Runs with PET-MAD-S 1.6 in UPET give the volume per atom and density of 7 crystals that contain tin shown below. The formula alone fixes the mean atomic mass, so no calculation enters that column.

\begin{tabular}{lrrr}
\hline
crystal & mean atomic mass (u) & volume per atom (Å³) & density (g/cm³) \\
\hline
K2SnCl6 (Fm-3m) & 46 & 27.79 & 2.719 \\
ZnGe2SnN4 (Cm) & 48 & 13.42 & 5.960 \\
Ge5Sn (C2/m) & 80 & 24.94 & 5.347 \\
GeSn (Pmm2) & 96 & 29.08 & 5.463 \\
ZrHf2SnSe8 (I-42m) & 100 & 24.27 & 6.835 \\
Sn3PbTe2Se2 (I4/mmm) & 122 & 30.75 & 6.590 \\
GeSnPb2 (P3m1) & 151 & 35.33 & 7.118 \\
\hline
\end{tabular}

The density is highest for GeSnPb2, at 7.118 g/cm³, and lowest for K2SnCl6, at 2.719 g/cm³. A higher mean atomic mass mostly goes with a higher density. Not every pair follows the rule. The mean atomic mass of Ge5Sn is higher than that of ZnGe2SnN4, 80 u against 48 u, yet its density, 5.347 g/cm³, is lower than that of ZnGe2SnN4, 5.960 g/cm³. Ge5Sn has the heavier atoms but is still less dense than ZnGe2SnN4. Its atoms take up more room, 24.94 Å³ against 13.42 Å³. Density is mean atomic mass over volume per atom, so the larger volume accounts for the difference.